### Calculated bulk modulus, Young's modulus and band gap for crystals of two elements

What follows is a table of bulk modulus, Young's modulus and band gap for 12 crystals of two elements, computed with PBE+D4 in VASP. Measured band gaps are usually larger than those from PBE+D4.

```
crystal	structure	bulk modulus (GPa)	Young's modulus (GPa)	band gap (eV)
GaAs	wurtzite	69.6	105.3	0.476
GaAs	zinc blende	69.8	106.7	0.478
InP	zinc blende	65.5	80.9	0.629
ZnO	wurtzite	136.7	107.8	0.753
AlP	zinc blende	89.3	120.9	1.569
GaP	zinc blende	85.9	133.2	1.576
AlAs	wurtzite	73.6	99.2	1.742
MgI2	CdI2 type	17.7	26.3	3.492
CsI	rock salt	9.6	10.9	3.963
CsBr	rock salt	11.6	13.8	4.353
MgBr2	CdI2 type	19.4	27.8	4.382
MgCl2	CdI2 type	20.6	29.7	5.571
```

- There is a tendency for bulk modulus and Young's modulus to rise together: where the bulk modulus is higher, the Young's modulus is usually higher too.
- Against the tendency, ZnO and GaP stand the other way round in Young's modulus: ZnO has the higher bulk modulus (136.7 GPa vs. 85.9 GPa), but a Young's modulus of 107.8 GPa, which is lower than 133.2 GPa.
- The highest bulk modulus in the table belongs to ZnO at 136.7 GPa, and the lowest to CsI at 9.6 GPa.